Table of minimum optical phonon frequency and volume per atom for crystals of space group C2/m

The table lists the minimum optical phonon frequency and volume per atom of 10 crystals of space group C2/m, calculated with r2SCAN+D3(BJ)-ATM in the unnamed plane-wave code.

| crystal | min. optical phonon at Γ (cm⁻¹) | volume per atom (Å³) |
|---|---|---|
| BaC2 | 42.7 | 23.157 |
| ZrHf2S6 | 55.2 | 22.691 |
| AlCl3 | 119.0 | 22.360 |
| CaC2 | 97.0 | 15.958 |
| Nb2O5 | 124.5 | 13.957 |
| ZnCd2C3N6 | 85.6 | 12.178 |
| Sc4InN5 | 134.5 | 11.544 |
| Sc4AlN5 | 202.4 | 10.720 |
| AlGaO3 | 131.9 | 9.956 |
| MgSiO3 | 156.4 | 9.886 |

With 202.4 cm⁻¹, the minimum optical phonon frequency of Sc4AlN5 is the highest in the set. With 42.7 cm⁻¹, that of BaC2 is the lowest. With some exceptions, the crystals with a larger volume per atom are those with a lower minimum optical phonon frequency. Compared with ZnCd2C3N6, AlCl3 has a larger volume per atom (22.360 Å³ against 12.178 Å³) and nevertheless a higher minimum optical phonon frequency (119.0 cm⁻¹ against 85.6 cm⁻¹). The 3 crystals that contain carbon have a mean minimum optical phonon frequency of 75.1 cm⁻¹, compared with 132.0 cm⁻¹ for the others.